# Computed values of band gap, mean nearest-neighbour distance and effective electron mass for crystals of space group Imm2

I used CP2K with PBE+D4 to calculate the band gap, mean nearest-neighbour distance and effective electron mass for 6 crystals of space group Imm2. The table gives the values I obtained. The mean atomic mass in the table is not a result of my calculations. It follows directly from the formula of each crystal.

| crystal | mean atomic mass (u) | band gap (eV) | mean nearest-neighbour distance (Å) | electron mass (mₑ) |
|---|---|---|---|---|
| Al3GaInP5 | 42.04 | 1.4 | 2.38 | 0.367 |
| NaLiC2 | 13.49 | 3.7 | 1.82 | 1.186 |
| AlGa2SbAs2 | 73.01 | 0.4 | 2.51 | 0.037 |
| Al4GaSb5 | 78.65 | 1.0 | 2.66 | 0.161 |
| B4PN3 | 14.53 | 0.6 | 1.51 | 0.323 |
| AlGa2As2P | 57.87 | 1.1 | 2.41 | 0.088 |

The mean nearest-neighbour distance ranges from 1.51 Å for B4PN3 to 2.66 Å for Al4GaSb5. When I compared the mean nearest-neighbour distance with the mean atomic mass, a larger mean nearest-neighbour distance was most of the time linked to a higher mean atomic mass. An example that breaks the pattern is NaLiC2 compared with B4PN3. Its mean nearest-neighbour distance (1.82 Å) is larger than that of B4PN3 (1.51 Å), and still its mean atomic mass (13.49 u) is lower than the 14.53 u of B4PN3.

These results do not show that each crystal can be made. Some of them exist only on paper.